Below are 14 point defects in crystals that contain selenium. Their change in volume per atom and substitution energy were calculated with PBE+D3(BJ). The program was VASP 6.6.1.

<table>
<tr><th>crystal</th><th>crystal structure</th><th>defect</th><th>change in volume (%)</th><th>substitution energy (eV)</th></tr>
<tr><td>WMoSe2S2</td><td>P-6m2</td><td>Ga-doped, cell of 24 atoms</td><td>1.7</td><td>4.2</td></tr>
<tr><td>ZrHfSnSe6</td><td>P3m1</td><td>Bi-doped, cell of 36 atoms</td><td>0.5</td><td>2.6</td></tr>
<tr><td>Zr2HfSe4S2</td><td>P3m1</td><td>As-doped, cell of 36 atoms</td><td>−1.6</td><td>2.1</td></tr>
<tr><td>TaNbTe2Se2</td><td>P-6m2</td><td>Bi-doped, cell of 24 atoms</td><td>1.4</td><td>2.0</td></tr>
<tr><td>HfSn4Se3S7</td><td>Cm</td><td>As-doped, cell of 30 atoms</td><td>−0.5</td><td>1.5</td></tr>
<tr><td>In4TeSeS2</td><td>P3m1</td><td>As-doped, cell of 32 atoms</td><td>−1.9</td><td>1.0</td></tr>
<tr><td>HfPtSnSe6</td><td>P3m1</td><td>Bi-doped, cell of 36 atoms</td><td>0.6</td><td>0.8</td></tr>
<tr><td>Sc2CuSeS3</td><td>P-6m2</td><td>Br-doped, cell of 28 atoms</td><td>−0.2</td><td>0.4</td></tr>
<tr><td>TaSe2</td><td>P6_3/mmc</td><td>V-doped, cell of 24 atoms</td><td>−1.0</td><td>0.4</td></tr>
<tr><td>TiSnSe2S2</td><td>P2/m</td><td>Sb-doped, cell of 24 atoms</td><td>0.2</td><td>0.4</td></tr>
<tr><td>GaIn3Te2Se2</td><td>P3m1</td><td>Al-doped, cell of 32 atoms</td><td>−1.0</td><td>−0.2</td></tr>
<tr><td>Bi2TeSe</td><td>P3m1</td><td>S-doped, cell of 36 atoms</td><td>−0.5</td><td>−0.3</td></tr>
<tr><td>HfSe2</td><td>CdI2 type</td><td>Br-doped, −3% biaxial strain in the (0001) plane, cell of 27 atoms</td><td>0.5</td><td>−0.4</td></tr>
<tr><td>GeSeS</td><td>P3m1</td><td>Ta-doped, cell of 27 atoms</td><td>2.6</td><td>−2.1</td></tr>
</table>

Compare the change in volume per atom with the substitution energy. No clear pattern appears. The highest substitution energy in the table belongs to Ga-doped WMoSe2S2, at 4.2 eV. The lowest belongs to Ta-doped GeSeS, at −2.1 eV.